**Densities of states near the Fermi level of crystals that contain sulfur, calculated values**

This brief covers 7 crystals that contain sulfur. Their densities of states near the Fermi level, as listed in the table, were calculated with r2SCAN+D3(BJ) in GPAW. The mean atomic mass requires no calculation beyond the formula and is given for reference.

```
crystal,structure,DOS within 0.2 eV of the Fermi level (states/eV per atom),mean atomic mass (u)
NbAsS4,Cm,0.08,49.34
GaS,P6_3/mmc,0.33,50.89
NbSnS4,P-3m1,0.37,56.64
VS6N2,R3,0.39,30.15
TaWSe2S2,P3m1,0.40,97.81
NbSnSe2S2,Cm,0.41,72.28
PtWS4,P-6m2,0.44,84.53
```

Among the crystals listed, PtWS4 has the highest density of states near the Fermi level (0.44 states/eV per atom) and NbAsS4 the lowest (0.08 states/eV per atom). A higher mean atomic mass is, for the most part, accompanied by a higher density of states near the Fermi level. The tendency does not hold for GaS and VS6N2. Although GaS has a higher mean atomic mass (50.89 u, against 30.15 u for VS6N2), its density of states near the Fermi level of 0.33 states/eV per atom is lower than the 0.39 states/eV per atom of VS6N2. The 3 crystals that contain niobium have a mean density of states near the Fermi level of 0.29 states/eV per atom, compared with 0.39 states/eV per atom for the rest.